The table below lists the outward shift of the neighbours and defect formation energy of 16 point defects in crystals that contain tin, which I calculated with SevenNet-0+D3(BJ) in SevenNet.

```
crystal      crystal structure                                                      defect  mean outward shift of neighbours (Å)  defect formation energy (eV)
Ca3SnSe4                  Pmmm                         Ca-on-Sn antisite, cell of 32 atoms                                -0.061                        -3.412
Sn2Se3S                   P3m1            S-on-Se antisite (site 1 of 3), cell of 24 atoms                                -0.015                        -0.203
SiSn7                    P-43m                                Si vacancy, cell of 31 atoms                                -0.300                         0.478
Pt2SnS6                  P-3m1                   S vacancy (site 3 of 3), cell of 35 atoms                                 0.085                         1.018
HfSnSe4                  P-3m1                 Se vacancy (next to 3 Sn), cell of 23 atoms                                -0.058                         1.055
SnO2                      Pbca                   O vacancy (site 2 of 2), cell of 47 atoms                                 0.048                         1.500
TiSnSe4                   P3m1                         Se-on-Sn antisite, cell of 24 atoms                                -0.038                         1.620
Cs2SnCl6                 Fm-3m                                Cl vacancy, cell of 35 atoms                                 0.252                         1.725
HfSnSe3S                  P3m1           Sn-on-Se antisite (site 2 of 3), cell of 24 atoms                                 0.033                         1.856
Zr2Sn2Se3S5                 Cm  Se-on-Sn antisite (next to 4 S and 2 Se), cell of 24 atoms                                -0.055                         2.054
SnSeS                   P6_3mc                          S-on-Sn antisite, cell of 24 atoms                                -0.022                         2.166
TiSnS4                   P-3m1                                Sn vacancy, cell of 23 atoms                                -0.256                         3.342
MgSn3O4                 P2_1/m                   O vacancy (site 1 of 4), cell of 31 atoms                                -0.004                         3.635
MgZnSn2O6                   R3                                Zn vacancy, cell of 39 atoms                                 0.107                         5.325
HfSi2SnO8                I-4m2                   O vacancy (2-fold site), cell of 35 atoms                                -0.245                         6.025
SnSiO4                      P2                  Sn vacancy (site 1 of 2), cell of 35 atoms                                -0.358                         8.086
```

No crystal in the table exceeds the Sn vacancy in SnSiO4 in defect formation energy (8.086 eV), and none falls below the Ca-on-Sn antisite in Ca3SnSe4 (-3.412 eV). Knowing the defect formation energy of a crystal in this set tells me little about its outward shift of the neighbours. Averaged over the 5 crystals that contain oxygen, the defect formation energy is 4.914 eV, against 1.064 eV for the rest.

All defects here are neutral. Their energies refer to atoms exchanged with the pure elements.